Crystals of space group I-4m2, calculated mean nearest-neighbour distance and density

Calculations with MACE-MPA-0 in MACE 0.3.16 gave the mean nearest-neighbour distance and density shown here. The set covers 11 crystals of space group I-4m2. Mean atomic mass is a property of the formula, not an output of the calculations.

```
crystal,mean nearest-neighbour distance (Å),density (g/cm³),mean atomic mass (u)
Cu3Pd3Sb2,2.7205,9.98,94
SmGa3Cu,2.6301,7.65,85
MnNiSb,2.5645,7.53,78
ErFeNiSi2,2.4345,7.58,68
AlNiCu,2.4090,5.76,50
Y2ScInN4,2.3307,6.05,49
HfTiGe2O8,1.8117,6.09,42
Ti4CN,2.0671,4.59,36
Si5GeC4,1.9507,3.57,26
NbAlSi2O8,1.6984,4.18,25
SiO2,1.6289,1.55,20
```

In most cases, where the density is higher, the mean atomic mass is higher. Not all pairs follow the trend. HfTiGe2O8 has a higher density than AlNiCu (6.09 g/cm³ vs. 5.76 g/cm³). Its mean atomic mass is lower, though: 42 u vs. 50 u. AlNiCu has a higher mean atomic mass than HfTiGe2O8. Its volume per atom is larger, 14.35 Å³ against 11.34 Å³. Since density is mass over volume per atom, AlNiCu ends up less dense. Mean density: 7.80 g/cm³ for the 3 crystals that contain copper, 5.14 g/cm³ for the others.